For 7 crystals of space group Cmmm I computed band gaps at the PBE0 level in VASP. The table gives the values. The geometries had been relaxed with PBE before I ran these calculations. The mean atomic mass is given by the formula and was not part of the calculations.

| crystal | band gap (eV) | mean atomic mass (u) |
|---|---|---|
| KScBr4 | 4.5 | 67 |
| YbNbO4 | 4.5 | 55 |
| SnSiO4 | 4.3 | 35 |
| HfSiO4 | 4.2 | 45 |
| ZrSiO4 | 3.8 | 31 |
| TiGeO4 | 3.5 | 31 |
| TiSiO4 | 3.4 | 23 |

The mean atomic mass and the band gap tend to rise together: a higher mean atomic mass usually comes with a larger band gap. This does not hold for HfSiO4 and SnSiO4. Although HfSiO4 has the higher mean atomic mass (45 u against 35 u), its band gap of 4.2 eV is smaller than that of SnSiO4, 4.3 eV. Down the group, the band gap grows from one member to the next: TiSiO4 3.4 eV, ZrSiO4 3.8 eV, HfSiO4 4.2 eV.